## Status of the surface energy and mean nearest-neighbour distance calculations for films that contain mercury

The table below lists the surface energy and mean nearest-neighbour distance I have calculated so far for 12 films that contain mercury, using PET-OMat-S+D3(BJ) in UPET 0.3.1.

```
crystal            crystal structure    film  surface energy (J/m²)  mean nearest-neighbour distance (Å)
HgTe(110)                zinc blende   9.2 Å                   0.25                               2.7786
HgCdTe2(100)                  Pmn2_1   4.6 Å                   0.26                               2.7730
ZnHg4Te5(11-20)                  R3m   9.1 Å                   0.27                               2.7345
CdHgTeS(11-20)                   R3m   8.7 Å                   0.28                               2.5758
CdHg2Te3(010)                   Imm2   6.9 Å                   0.29                               2.8036
Zn2HgTe3(11-20)                 P3m1   4.4 Å                   0.31                               2.6243
Cd2HgTe2Se(11-20)               P3m1   9.0 Å                   0.31                               2.7070
HgS(110)                 zinc blende  10.4 Å                   0.37                               2.5262
ZnHgS2(11-20)                   P3m1   7.9 Å                   0.39                               2.3508
CdHgS2(100)                   Pca2_1  10.8 Å                   0.41                               2.4890
Cd4HgS5(11-20)                   R3m   6.3 Å                   0.54                               2.4974
ZnHgO2(11-20)                   P3m1   8.3 Å                   0.57                               1.9845
```

ZnHgO2(11-20) comes out with the highest surface energy in the table, 0.57 J/m², while the lowest surface energy, 0.25 J/m², belongs to HgTe(110). Broadly, a crystal with a larger mean nearest-neighbour distance has a lower surface energy in these results. The trend does not hold for CdHg2Te3(010) and HgCdTe2(100). Although the mean nearest-neighbour distance of CdHg2Te3(010) is larger (2.8036 Å compared with 2.7730 Å), its surface energy of 0.29 J/m² is higher than the 0.26 J/m² of HgCdTe2(100). Another exception comes from Cd2HgTe2Se(11-20) and CdHgTeS(11-20). Although Cd2HgTe2Se(11-20) has the larger mean nearest-neighbour distance of the two (2.7070 Å versus 2.5758 Å), its surface energy (0.31 J/m²) is higher than that of CdHgTeS(11-20) (0.28 J/m²).